### Calculated surface energy and mean nearest-neighbour distance for films that contain oxygen

The table below lists the surface energy and mean nearest-neighbour distance of 12 films that contain oxygen, calculated with SevenNet-0 in SevenNet 0.13.0.

```
crystal	crystal structure	film	surface energy (J/m²)	mean nearest-neighbour distance (Å)
ZrTiO4(001)	P2/c	7.6 Å	0.9	1.9434
Ti2N2O(110)	Cmc2_1	10.3 Å	0.9	1.8432
MgZnO2(100)	Pmmn	4.5 Å	1.9	2.0901
LuTaO4(010)	C2/c	16.3 Å	1.3	1.9527
MgSiO3(001)	C2/m	16.5 Å	1.4	1.7067
IrO2(001)	rutile	8.0 Å	1.7	1.9270
Zr2SiSnO8(100)	I-4m2	6.8 Å	0.5	1.8604
SnO2(001)	I4_1/amd	10.4 Å	1.3	2.0898
YCuO2(11-20)	R-3m	5.3 Å	1.0	1.9053
LaSO(110)	Cmce	10.7 Å	0.7	2.2283
SiGeO4(100)	Cmmm	9.2 Å	1.1	1.7857
Ge2N2O(010)	Cmc2_1	11.6 Å	1.5	1.7887
```

The mean nearest-neighbour distance and the surface energy show no clear relation in this table.